Computed ionisation energy and band gap of films that contain caesium

This data set lists the ionisation energy and band gap of 16 films that contain caesium, all calculated with r2SCAN in the unnamed plane-wave code.

```
crystal            crystal structure    film  ionisation energy (eV)  band gap (eV)
Cs3AlF6(110)                   Fm-3m   6.5 Å                     6.6            5.7
CsCSN(100)                      Pnma   8.2 Å                     5.7            4.8
Cs4TlCl5(110)                     I4  22.7 Å                     5.2            4.6
Cs2SnCl6(111)                  Fm-3m   6.2 Å                     7.1            3.5
Cs2YAgF6(110)                  Fm-3m  13.3 Å                     6.0            3.2
Cs2PtH3F3(110)                  Fmm2  12.4 Å                     5.7            3.0
CsIBr2(10-10)                   R-3m   7.4 Å                     6.2            2.1
CsRbO2(100)                     Imm2   8.4 Å                     2.0            1.4
Cs2O(11-20)                     R-3m  10.3 Å                     2.2            1.1
Cs2CuAuO2(010)                  C2/m   8.7 Å                     2.5            1.1
CsAg3S2(100)                    C2/m  21.9 Å                     4.1            0.8
Cs4CdAsP(11-20)                  R3m   6.2 Å                     1.6            0.7
CsCrS2(11-20)                   R-3m   7.3 Å                     3.1            0.6
CsCd4As3(11-20)                 R-3m   9.0 Å                     4.1            0.6
Cs3K2AgSb2(11-20)               R-3m   9.3 Å                     2.6            0.5
Cs6InAs3(010)                 P2_1/m  12.9 Å                     1.8            0.5
```

The ionisation energy and the band gap tend to go together in this table: a higher ionisation energy usually comes with a larger band gap. CsCd4As3(11-20) and CsRbO2(100) go against this tendency. The ionisation energy of CsCd4As3(11-20) (4.1 eV) is higher than that of CsRbO2(100) (2.0 eV), yet its band gap (0.6 eV) is smaller than the band gap of CsRbO2(100) (1.4 eV).